For 13 sheets that contain selenium, the minimum direct gap, mean nearest-neighbour distance, ionisation energy and electron affinity below were calculated with PBEsol in GPAW 26.7.0.

| crystal | minimum direct gap (eV) | mean nearest-neighbour distance (Å) | ionisation energy (eV) | electron affinity (eV) |
|---|---|---|---|---|
| Sb2AsPSe8 | 0.40 | 2.33 | 5.2 | 4.9 |
| Ti2SeS3 | 0.40 | 2.42 | 6.2 | 5.9 |
| Ge4TeSe3 | 0.80 | 2.55 | 4.2 | 3.4 |
| InGeBiSe4 | 0.83 | 2.71 | 5.6 | 4.9 |
| BiAsTe2Se | 0.86 | 2.84 | 5.0 | 4.6 |
| ZnAl2Se4 | 1.32 | 2.40 | 4.7 | 3.6 |
| TaReSe2S2 | 1.42 | 2.43 | 5.5 | 4.2 |
| NbSeSI2 | 1.43 | 2.53 | 5.2 | 3.8 |
| CdSe | 1.60 | 2.73 | 5.1 | 4.7 |
| WSe2 | 1.69 | 2.52 | 5.1 | 3.5 |
| Sc2Se2S | 1.78 | 2.60 | 6.3 | 5.2 |
| Cs2Se | 1.82 | 3.47 | 2.4 | 1.0 |
| ZnSeO4 | 2.08 | 1.78 | 8.0 | 6.2 |

Crystals with a larger electron affinity mostly have a higher ionisation energy. Compare BiAsTe2Se and NbSeSI2: the electron affinity is 4.6 eV against 3.8 eV, the ionisation energy 5.0 eV against 5.2 eV, so BiAsTe2Se combines a larger electron affinity with an ionisation energy that is lower. The tendency also fails for CdSe and TaReSe2S2. Although the electron affinity of CdSe is larger (4.7 eV against 4.2 eV), its ionisation energy is lower (5.1 eV against 5.5 eV for TaReSe2S2). The highest ionisation energy belongs to ZnSeO4, the lowest to Cs2Se.